### The volume per atom, density of states near the Fermi level and density of crystals of space group P4/nmm as calculated

The table below lists the volume per atom, density of states near the Fermi level and density of 8 crystals of space group P4/nmm, as I calculated them with AM05 in SIESTA. No calculation was needed for the mean atomic mass, since the formula fixes it.

| crystal | volume per atom (Å³) | DOS within 0.2 eV of the Fermi level (states/eV per atom) | mean atomic mass (u) | density (g/cm³) |
|---|---|---|---|---|
| AgMo | 16.26 | 0.8 | 101.9 | 10.4 |
| InCu2 | 15.41 | 0.4 | 80.6 | 8.7 |
| TiAg | 16.42 | 0.6 | 77.9 | 7.9 |
| ZrCu | 16.74 | 0.6 | 77.4 | 7.7 |
| MoSiAs | 15.19 | 0.6 | 66.3 | 7.2 |
| NbSiAs | 15.93 | 0.2 | 65.3 | 6.8 |
| AlCu2 | 13.20 | 0.4 | 51.4 | 6.5 |
| ZrCuSi2 | 15.08 | 0.4 | 52.7 | 5.8 |

Where the density is higher, the mean atomic mass tends to be higher too. One deviation concerns AlCu2 and ZrCuSi2: with 6.5 g/cm³ against 5.8 g/cm³, AlCu2 has the higher density, yet its mean atomic mass, 51.4 u, is lower than the 52.7 u of ZrCuSi2. Although the atoms of ZrCuSi2 are heavier than those of AlCu2, ZrCuSi2 has the lower density, because its volume per atom is 15.08 Å³ compared with 13.20 Å³. Averaged over the 3 crystals that contain silicon, the density is 6.6 g/cm³. For the rest it is 8.2 g/cm³. The density ranges from 5.8 g/cm³ for ZrCuSi2 to 10.4 g/cm³ for AgMo.